## Results for crystals that contain aluminium: volume per atom, band gap and bulk modulus

The table below lists volume per atom, band gap and bulk modulus for 13 crystals that contain aluminium. All values were calculated at the PBEsol level with VASP.

| crystal | structure | volume per atom (Å³) | band gap (eV) | bulk modulus (GPa) |
|---|---|---|---|---|
| Al2Ga4P3N3 | P3m1 | 15.129 | 0.0 | 114.36 |
| MgAl2AgAu2 | P-3m1 | 16.541 | 0.0 | 108.19 |
| Al2Cu | I4/mmm | 14.277 | 0.0 | 104.40 |
| Nb2AlCu | Pmmm | 15.451 | 0.0 | 165.59 |
| Al4Pt | I4/mmm | 15.486 | 0.0 | 109.93 |
| Al2GaBi2P | Imm2 | 27.455 | 0.0 | 51.96 |
| AlCdAgHgTe4 | I-4 | 32.092 | 0.5 | 45.49 |
| AlGaCu2Se4 | I-4 | 21.431 | 0.5 | 71.94 |
| SrAl2Te4 | I422 | 32.014 | 1.3 | 28.07 |
| Li4TaAlO6 | Amm2 | 10.538 | 3.1 | 87.30 |
| MgAl2O4 | R3m | 9.452 | 4.5 | 192.07 |
| AlGa2F9 | P-3m1 | 12.894 | 5.1 | 123.34 |
| Al2InF9 | P-3m1 | 13.586 | 5.4 | 115.04 |

Of the crystals listed, MgAl2O4 has the highest bulk modulus, at 192.07 GPa, and SrAl2Te4 the lowest, at 28.07 GPa. There is a tendency for the volume per atom to be smaller in crystals whose bulk modulus is higher, with some exceptions. A counterexample is Nb2AlCu against Li4TaAlO6: its bulk modulus is higher (165.59 GPa against 87.30 GPa), but its volume per atom of 15.451 Å³ is larger than the 10.538 Å³ of Li4TaAlO6.

It is not shown here that all of these crystals are obtainable. Several may exist only on paper.